The following table gives minimum direct gaps for 7 crystals that contain sulfur, as calculated by Quantum ESPRESSO at the vdW-DF-cx level. The calculations use structures previously relaxed with PBE+D3(BJ). The mean atomic mass is not a calculated result. It follows from the chemical formula.

```
crystal      structure  minimum direct gap (eV)  mean atomic mass (u)
GeSnSe2S2           Pm                    0.360                 68.90
Hf3Se2S4         P-3m1                    1.347                 91.29
W2Mo2Se5S3        P3m1                    1.254                 87.55
Mo4Te2Se3S3         Pm                    1.008                 81.01
WMoSe2S2          P3m1                    1.465                 83.64
PtSn3Se3S5          Pm                    0.639                 79.04
ZrSnSe3S          P3m1                    0.843                 79.82
```

The largest minimum direct gap in the table is that of WMoSe2S2 (1.465 eV), the smallest that of GeSnSe2S2 (0.360 eV). Crystals with a larger minimum direct gap tend to have a higher mean atomic mass. One exception: minimum direct gap is 1.465 eV for WMoSe2S2 and 1.347 eV for Hf3Se2S4, while mean atomic mass is 83.64 u for WMoSe2S2 and 91.29 u for Hf3Se2S4, so the mean atomic mass of WMoSe2S2 is lower despite its larger minimum direct gap. For the 3 entries that contain tin, the mean minimum direct gap is 0.614 eV. It is 1.268 eV for all other entries.